This table contains calculated outward shift of the neighbours and defect formation energy for 13 point defects in crystals that contain lead. Method: PBEsol. Code: VASP.

| crystal | crystal structure | defect | mean outward shift of neighbours (Å) | defect formation energy (eV) |
|---|---|---|---|---|
| Zr3PbO4F6 | Fm-3m | F vacancy, cell of 27 atoms | 0.123 | 5.710 |
| PbSe | rock salt | Pb vacancy, cell of 31 atoms | 0.026 | 2.389 |
| Li2MgPb | P6_3/mmc | Li-on-Pb antisite, cell of 24 atoms | 0.017 | 1.804 |
| SiPbC2 | P3m1 | Pb vacancy (site 2 of 3), cell of 35 atoms | −0.080 | 3.846 |
| ZnPd6Pb | P4/mmm | Pd-on-Pb antisite, cell of 32 atoms | −0.049 | 1.040 |
| Nb3Pb | Pm-3n | Pb vacancy, cell of 31 atoms | −0.085 | 3.657 |
| Cs2CdPbF6 | Fm-3m | Cd vacancy, cell of 39 atoms | 0.179 | 4.737 |
| ZrTiPb2O6 | P4mm | O vacancy (next to 1 Ti), cell of 29 atoms | 0.213 | 5.090 |
| CaNi4Si2Pb | P-6m2 | Si-on-Pb antisite, cell of 32 atoms | −0.195 | −0.360 |
| HfTiPb2O6 | Amm2 | Hf-on-Pb antisite, cell of 30 atoms | −0.300 | −1.877 |
| MgSn2Pb3Se6 | P3m1 | Se vacancy (site 5 of 6), cell of 35 atoms | −0.122 | 2.104 |
| Au2Pb | I4_1/amd | Pb vacancy, −0.8% biaxial strain in the (001) plane, cell of 23 atoms | −0.066 | 0.950 |
| BaNb2PbO6 | Fm-3m | Pb-on-Nb antisite, cell of 30 atoms | 0.232 | 4.349 |

Extremes of outward shift of the neighbours: maximum 0.232 Å (the Pb-on-Nb antisite in BaNb2PbO6), minimum −0.300 Å (the Hf-on-Pb antisite in HfTiPb2O6). The table shows a broad positive relation between defect formation energy and outward shift of the neighbours: a higher defect formation energy usually accompanies a larger outward shift of the neighbours. An exception is the F vacancy in Zr3PbO4F6: its defect formation energy is higher than that of the Pb-on-Nb antisite in BaNb2PbO6 (5.710 eV against 4.349 eV), yet its outward shift of the neighbours is smaller (0.123 Å against 0.232 Å).

Energies are for neutral defects. Atoms removed or added are exchanged with the pure elements.